# Table of work function and density of states near the Fermi level for films with (10-10) faces

For 13 films with (10-10) faces, the work function and density of states near the Fermi level were calculated with HSE06, using the unnamed code. The results are given in the table below. Before these calculations, the structures were relaxed with r2SCAN.

```
crystal          crystal structure    film  work function (eV)  DOS within 0.2 eV of the Fermi level (states/eV per atom)
Ta2AlC(10-10)             P6_3/mmc   8.0 Å                4.28                                                       0.40
ZrHfSn(10-10)                P-62m   6.7 Å                3.93                                                       0.85
Ti3Al2Mo(10-10)              P-3m1  15.4 Å                4.02                                                       0.38
Zn2Al7(10-10)                P-31m  12.7 Å                4.13                                                       0.36
Mo2C(10-10)                  P-31m  13.5 Å                4.47                                                       0.55
Ag2Pd7(10-10)                P-31m   8.3 Å                4.55                                                       0.87
NbS(10-10)               NiAs type  14.1 Å                4.10                                                       0.49
Ti3Sn(10-10)              P6_3/mmc   5.1 Å                4.47                                                       1.13
MgSc2N(10-10)             P6_3/mmc  11.1 Å                3.01                                                       0.57
Zr6ZnSb2(10-10)              P-62m  19.8 Å                3.57                                                       0.57
HfGaNi(10-10)                P-62m  11.8 Å                4.06                                                       0.38
CoS(10-10)               NiAs type   8.6 Å                5.20                                                       0.32
Cr2N(10-10)                  P-31m  12.3 Å                4.32                                                       0.46
```

There is no clear tendency linking the density of states near the Fermi level to the work function here.